**Calculated formation energy, mean nearest-neighbour distance, minimum optical phonon frequency and band gap, crystals of space group Pmmn**

The table lists formation energy, mean nearest-neighbour distance, minimum optical phonon frequency and band gap for 8 crystals of space group Pmmn. We compute all values with PBEsol in the unnamed code.

| crystal | formation energy (eV/atom) | mean nearest-neighbour distance (Å) | min. optical phonon at Γ (cm⁻¹) | band gap (eV) |
|---|---|---|---|---|
| Ta2O5 | -2.88 | 1.9138 | 23.2 | 2.3 |
| Nb2O5 | -2.70 | 1.8596 | 37.4 | 2.2 |
| ScGaN2 | -1.08 | 2.1288 | 55.5 | 1.4 |
| Cu3Sn | -0.02 | 2.5950 | 91.3 | 0.0 |
| V2O5 | -2.32 | 1.6883 | 63.0 | 1.8 |
| Li2VAlO4 | -2.40 | 1.8662 | 101.1 | 0.0 |
| NiSi | -0.55 | 2.3302 | 181.1 | 0.0 |
| VCu3 | 0.14 | 2.4936 | 103.3 | 0.0 |

We see a general tendency for a larger band gap to go with a lower minimum optical phonon frequency. Not every pair follows the pattern. For V2O5 and ScGaN2, the band gaps are 1.8 eV and 1.4 eV, so V2O5 has the larger band gap, yet the minimum optical phonon frequencies are 63.0 cm⁻¹ and 55.5 cm⁻¹, and the minimum optical phonon frequency of V2O5 is the higher one.